Table of maximum gap near the Fermi level and defect formation energy: point defects in crystals that contain tin

This table holds maximum gap near the Fermi level and defect formation energy of 12 point defects in crystals that contain tin, all worked out by calculation in Quantum ESPRESSO with rev-vdW-DF2.

| crystal | crystal structure | defect | max. gap near the Fermi level (eV) | defect formation energy (eV) |
|---|---|---|---|---|
| SnPbO2 | P4mm | Pb vacancy, cell of 31 atoms | 1.04 | 3.183 |
| Ge3SnS4 | Pm | S vacancy (site 1 of 4), cell of 31 atoms | 0.80 | 2.141 |
| GeSnSe2 | Pmc2_1 | Sn vacancy, cell of 31 atoms | 0.54 | 1.996 |
| SnBiSbTe4 | R3m | Te vacancy (next to 3 Bi), cell of 27 atoms | 0.31 | 1.590 |
| PtSnSe2S2 | P3m1 | S vacancy (next to 3 Sn), cell of 23 atoms | 0.38 | 1.569 |
| Ge3SnTe2Se2 | R3m | Ge-on-Te antisite (3-fold site), cell of 32 atoms | 0.31 | 1.363 |
| SnBi4Te7 | P-3m1 | Bi-on-Te antisite (site 1 of 4), cell of 36 atoms | 0.32 | 1.297 |
| SnSb2Te4 | R-3m | Sb vacancy, cell of 27 atoms | 0.40 | 1.274 |
| SnPb2O3 | P2_1/m | Li interstitial, cell of 25 atoms | 0.36 | 0.042 |
| SnBr2 | Pnma | Sn vacancy, cell of 23 atoms | 1.12 | -0.234 |
| PtSnS4 | P3m1 | Sn-on-Pt antisite, cell of 24 atoms | 0.67 | -0.294 |
| MgSnTeS | R3m | S-on-Te antisite, cell of 28 atoms | 0.33 | -0.694 |

The defect formation energy and the maximum gap near the Fermi level show no obvious connection here. Mean maximum gap near the Fermi level: 0.33 eV for the 5 crystals that contain tellurium, 0.70 eV for the rest.

Only neutral defects are considered. Atoms added or removed are exchanged with the pure elements.